Calculated distance to the site's neighbours and maximum gap near the Fermi level for point defects in crystals that contain tungsten

I ran r2SCAN calculations in VASP for 9 point defects in crystals that contain tungsten and collected their distance to the site's neighbours and maximum gap near the Fermi level in the table below.

| crystal | crystal structure | defect | mean distance to neighbours (Å) | max. gap near the Fermi level (eV) |
|---|---|---|---|---|
| Cu2WS4 | – | 25% As, sheet | 2.40 | 1.0 |
| WMoTe4 | – | Bi-doped, sheet, cell of 36 atoms | 2.87 | 1.1 |
| WSeS | – | 25% Bi, sheet | 2.88 | 1.1 |
| WMoSe2S2 | – | 25% Cl, sheet | 2.52 | 1.2 |
| In6WO12 | R-3 | 4.17% N | 2.27 | 1.6 |
| WS2 | – | Br-doped, sheet, cell of 36 atoms | 2.65 | 1.7 |
| SrWO4 | I4_1/a | 12.5% N | 1.86 | 2.6 |
| Ba2ZnWO6 | Fm-3m | Mo-doped, cell of 40 atoms | 1.93 | 2.9 |
| BaWO4 | I4_1/a | Nb-doped, cell of 24 atoms | 1.86 | 4.7 |

Sorting by maximum gap near the Fermi level roughly reverses the order by distance to the site's neighbours, since larger maximum gaps near the Fermi level tend to come with smaller distances to the site's neighbours. Br-doped WS2 and Cu2WS4 with 25% As go against this. Br-doped WS2 has the larger maximum gap near the Fermi level of the two, 1.7 eV compared with 1.0 eV, but its distance to the site's neighbours, 2.65 Å, is larger than the 2.40 Å of Cu2WS4 with 25% As. Nb-doped BaWO4 has the largest maximum gap near the Fermi level in the table, 4.7 eV, and Cu2WS4 with 25% As has the smallest maximum gap near the Fermi level, 1.0 eV.